For 9 barium-doped crystals, the substitution energy and distance to the site's neighbours were calculated with PET-OMat-S using UPET, and the results are collected in the table below.

| crystal | crystal structure | defect | substitution energy (eV) | mean distance to neighbours (Å) |
|---|---|---|---|---|
| SrPd5 | P6/mmm | Ba-doped, cell of 36 atoms | 0.2 | 3.429 |
| CaH2 | Pnma | Ba-doped, cell of 24 atoms | 0.7 | 2.615 |
| CsCdF3 | R-3m | Ba-doped, +3% biaxial strain in the (111) plane, cell of 40 atoms | −2.4 | 3.029 |
| Cs | hcp | Ba-doped, cell of 36 atoms | 0.6 | 5.308 |
| Na2Ge3P3 | C2/m | Ba-doped, cell of 32 atoms | −1.0 | 3.497 |
| CsO2 | I4/mmm | Ba-doped, cell of 24 atoms | −2.5 | 2.846 |
| CsF | rock salt | Ba-doped, cell of 32 atoms | −0.9 | 2.659 |
| SrTiO3 | cubic perovskite | Ba-doped, cell of 40 atoms | 0.4 | 2.833 |
| SrPtSi | P2_13 | Ba-doped, cell of 24 atoms | 0.2 | 3.707 |

Within this set, knowing the substitution energy of a crystal says little about its distance to the site's neighbours. Ba-doped CaH2 tops the table for substitution energy with 0.7 eV, while Ba-doped CsO2 comes last with −2.5 eV. The defects are neutral, and their energies are for atoms exchanged with the pure elements.